## Films that contain arsenic: calculated electron affinity, band gap and ionisation energy

Calculated values of electron affinity, band gap and ionisation energy are given below for 8 films that contain arsenic. All were obtained with revPBE in SIESTA. Relaxation of the structures had been carried out beforehand with PBE.

| crystal | crystal structure | film | electron affinity (eV) | band gap (eV) | ionisation energy (eV) |
|---|---|---|---|---|---|
| Al2GaAs3(100) | I-4m2 | 8.1 Å | 3.8 | 1.201 | 5.0 |
| Ga3AsP2(010) | Imm2 | 17.8 Å | 3.9 | 1.064 | 5.0 |
| AlGa2Sb2As(11-20) | P3m1 | 4.3 Å | 3.4 | 1.474 | 4.9 |
| Ga2SbAs(11-20) | R3m | 6.3 Å | 4.4 | 0.236 | 4.6 |
| Al4GaAs2P3(100) | Imm2 | 4.0 Å | 3.4 | 2.181 | 5.6 |
| Ga5Sb4As(100) | I-4m2 | 6.5 Å | 4.2 | 0.173 | 4.4 |
| Al4SbAsP2(11-20) | R3m | 4.1 Å | 3.4 | 1.970 | 5.4 |
| Ga3Sb2As(11-20) | P3m1 | 6.4 Å | 4.3 | 0.293 | 4.6 |

On the whole, the band gap is smaller where the electron affinity is larger, although the tendency is not strict. The tendency does not hold for Ga2SbAs(11-20) compared with Ga5Sb4As(100). With electron affinity values of 4.4 eV and 4.2 eV, their band gaps are 0.236 eV and 0.173 eV, so the band gap of Ga2SbAs(11-20) is larger. A mean electron affinity of 3.5 eV is obtained for the 4 crystals that contain aluminium, compared with 4.2 eV for the rest.